Calculations with SevenNet-l3i5 in SevenNet yield the defect formation energy and maximum shift of a host atom of 11 oxygen interstitials, which the table collects.

| crystal | crystal structure | defect | defect formation energy (eV) | max. shift of a host atom (Å) |
|---|---|---|---|---|
| LiTi2O4 | spinel | O interstitial, cell of 29 atoms | -0.9 | 1.071 |
| Mg2SiGeO6 | R3 | O interstitial, cell of 41 atoms | 2.5 | 0.828 |
| HfTiO4 | Pmc2_1 | O interstitial, cell of 25 atoms | 0.9 | 0.757 |
| AlInO3 | R32 | O interstitial, cell of 41 atoms | 1.8 | 0.726 |
| SiO2 | P4_2/mnm | O interstitial, cell of 25 atoms | 8.1 | 0.722 |
| Re7B3 | P6_3mc | O interstitial, cell of 41 atoms | 1.9 | 0.671 |
| Zr3Si3N8 | R3 | O interstitial, cell of 29 atoms | -0.7 | 0.667 |
| ZrHf2TiO8 | P-42m | O interstitial, cell of 25 atoms | 2.3 | 0.665 |
| GaInN2 | P3m1 | O interstitial, cell of 37 atoms | 0.3 | 0.654 |
| Pb3Te2S | I4/mmm | O interstitial, cell of 31 atoms | -0.4 | 0.635 |
| Ru | hcp | O interstitial, cell of 37 atoms | 3.4 | 0.132 |

In this table, the maximum shift of a host atom and the defect formation energy are not related in any clear way. Similar maximum shifts of a host atom, 0.726 Å and 0.722 Å, go with clearly different defect formation energies in the O interstitial in AlInO3 and the O interstitial in SiO2: 1.8 eV and 8.1 eV. Of the crystals in the table, the O interstitial in SiO2 has the highest defect formation energy, 8.1 eV, and the O interstitial in LiTi2O4 the lowest defect formation energy, -0.9 eV.